Change in volume per atom, distance to the site's neighbours, maximum gap near the Fermi level and maximum atomic spin moment of point defects in crystals that contain sulfur

We ran HSE06 calculations in the unnamed code for 13 point defects in crystals that contain sulfur. The table gives the resulting change in volume per atom, distance to the site's neighbours, maximum gap near the Fermi level and maximum atomic spin moment for each of them.

| crystal | crystal structure | defect | change in volume (%) | mean distance to neighbours (Å) | max. gap near the Fermi level (eV) | max. spin moment of an atom (μB) |
|---|---|---|---|---|---|---|
| SiS2 | I-42d | Bi-doped, cell of 48 atoms | 3.06 | 2.57 | 1.838 | 0.14 |
| ZnCu2SiS4 | Pmn2_1 | Sb-doped, cell of 32 atoms | 3.31 | 2.49 | 1.062 | 0.16 |
| Cu2SiS3 | Cmc2_1 | Cd-doped, cell of 36 atoms | 2.45 | 2.53 | 0.994 | 0.21 |
| CuCSN | R3m | 6.25% Cd | 3.45 | 2.34 | 1.558 | 0.21 |
| LaGaS2O | Pbcm | As-doped, cell of 40 atoms | 4.49 | 2.34 | 1.545 | 0.31 |
| ZnS | P6_3mc | Sb-doped, cell of 36 atoms | 3.05 | 2.76 | 1.364 | 0.36 |
| BaAl2Se2S2 | Cccm | As-doped, cell of 28 atoms | 0.82 | 2.45 | 2.086 | 0.40 |
| Ga2S3 | P6_1 | Cd-doped, cell of 30 atoms | 1.91 | 2.54 | 1.590 | 0.41 |
| ZnGa2S4 | P-42m | P-doped, cell of 28 atoms | 0.89 | 2.34 | 1.779 | 0.47 |
| SnS | Pnma | Rh-doped, cell of 32 atoms | −2.28 | 2.41 | 0.682 | 0.60 |
| Cu2ZnSnS4 | I-42m | Nb-doped, cell of 32 atoms | −0.63 | 2.36 | 0.834 | 0.67 |
| In2S3 | R-3c | Fe-doped, cell of 40 atoms | −1.17 | 2.51 | 1.604 | 4.04 |
| BaLaAlS4 | P2_1/m | Gd-doped, cell of 28 atoms | −0.65 | 2.84 | 2.674 | 7.03 |

In most cases, the crystal with the larger change in volume per atom has the smaller maximum atomic spin moment. An exception: As-doped LaGaS2O has a change in volume per atom of 4.49 % and Bi-doped SiS2 one of 3.06 %, so the change in volume per atom of As-doped LaGaS2O is larger. Even so, the maximum atomic spin moment of As-doped LaGaS2O (0.31 μB) is larger than that of Bi-doped SiS2 (0.14 μB). Likewise, Gd-doped BaLaAlS4 does not follow the tendency when set beside Rh-doped SnS. Its change in volume per atom (−0.65 %) is larger than that of Rh-doped SnS (−2.28 %), while its maximum atomic spin moment (7.03 μB) is larger than that of Rh-doped SnS (0.60 μB). Looking at the change in volume per atom column, the values range from −2.28 % for Rh-doped SnS up to 4.49 % for As-doped LaGaS2O. Among the entries, 3 crystals contain silicon. Their change in volume per atom averages 2.94 %, and that of the other crystals 0.99 %.